The following mean nearest-neighbour distance, electron affinity and band gap of 10 films that contain antimony were calculated with the unnamed code at the PBEsol level.

```
crystal	crystal structure	film	mean nearest-neighbour distance (Å)	electron affinity (eV)	band gap (eV)
Ga3InSbAs3(010)	Cm	4.2 Å	2.4566	3.712	1.41
In5Sb2P3(100)	I-4m2	4.3 Å	2.5520	3.797	0.99
Ga3InSb2AsP(010)	Cm	8.4 Å	2.4668	3.985	0.85
Ga5Sb3AsP(100)	–	8 Å, P at the surface	2.4827	4.013	0.76
Ga5Sb3As2(100)	Imm2	8.4 Å	2.5180	3.987	0.70
ZnSb(001)	Pbca	8.1 Å	2.5820	4.219	0.41
SrCaSbI(110)	P4/mmm	9.9 Å	3.1637	3.135	0.41
In5Sb2As3(110)	–	11 Å, Sb at the surface	2.6423	4.083	0.40
GaBSb2(11-20)	R3m	8.0 Å	2.3459	4.385	0.28
GaHgSbTe(11-20)	R3m	6.6 Å	2.6561	4.571	0.27
```

Where the electron affinity is larger, the band gap is mostly smaller. Ga3InSb2AsP(010) and SrCaSbI(110) go against this tendency: Ga3InSb2AsP(010) has the larger electron affinity (3.985 eV against 3.135 eV), yet its band gap is larger (0.85 eV against 0.41 eV).